## Computed values: formation energy and lattice parameter c of crystals of space group Fmmm that contain mercury

Below are 6 crystals of space group Fmmm that contain mercury. For each, the formation energy and lattice parameter c were calculated. The calculations used PBEsol in VASP.

```
crystal,formation energy (eV/atom),c (Å)
HgSi4,0.28,13.13
HgBi2,0.03,12.36
Hg2TeS,0.12,12.51
MnGa2Hg2,0.03,8.86
MnHg2Ge2,0.07,9.03
MnHg2Sn2,0.07,8.93
```

The formation energy tends to follow the lattice parameter c. It is mostly higher where the lattice parameter c is larger. HgBi2 and MnHg2Sn2 break the tendency. With 12.36 Å, the lattice parameter c of HgBi2 is larger than the 8.93 Å of MnHg2Sn2. Its formation energy, 0.03 eV/atom, is lower than the 0.07 eV/atom of MnHg2Sn2.

Of the crystals listed, 3 contain manganese. Their lattice parameter c averages 8.94 Å, against 12.67 Å for the others. The lattice parameter c ranges from 8.86 Å for MnGa2Hg2 to 13.13 Å for HgSi4.